For 11 crystals that contain cobalt, the density and volume per atom were calculated in VASP with RPBE. The results are tabulated here. Mean atomic mass: from the formula, not computed.

| crystal | density (g/cm³) | volume per atom (Å³) | mean atomic mass (u) |
|---|---|---|---|
| CoNiSi4 (P4/nmm) | 4.8 | 13.2 | 38.33 |
| CoNiSi4 (P4/mmm) | 4.8 | 13.2 | 38.33 |
| CoB (CsCl type) | 7.5 | 7.8 | 34.87 |
| CoCuSn2 (Pnnm) | 8.1 | 18.5 | 89.97 |
| CoCu3 (Cu3Au type) | 8.5 | 12.2 | 62.39 |
| CoNi2Pt2Si4 (P3m1) | 8.5 | 14.7 | 75.42 |
| CoCu (P4/mmm) | 8.6 | 11.9 | 61.24 |
| CoGe (P2_13) | 8.6 | 12.8 | 65.78 |
| GaCo (CsCl type) | 8.7 | 12.3 | 64.33 |
| Ti2CoPt (P4/mmm) | 9.7 | 14.9 | 87.44 |
| TaCo2Ag (Heusler) | 12.0 | 14.0 | 101.67 |

Averaged over the 3 crystals that contain silicon, the density is 6.0 g/cm³. Averaged over the others, it is 9.0 g/cm³. Where the density is higher, the mean atomic mass is usually higher too. GaCo runs against this: its density is higher than that of CoCuSn2 (8.7 g/cm³ against 8.1 g/cm³), yet its mean atomic mass is lower (64.33 u against 89.97 u). Why CoCuSn2 is less dense than GaCo despite heavier atoms: they take up more room (18.5 Å³ per atom against 12.3 Å³). Likewise, CoCu has a higher density than CoNi2Pt2Si4 (8.6 g/cm³, 8.5 g/cm³), and still its mean atomic mass of 61.24 u is lower than the 75.42 u found for CoNi2Pt2Si4.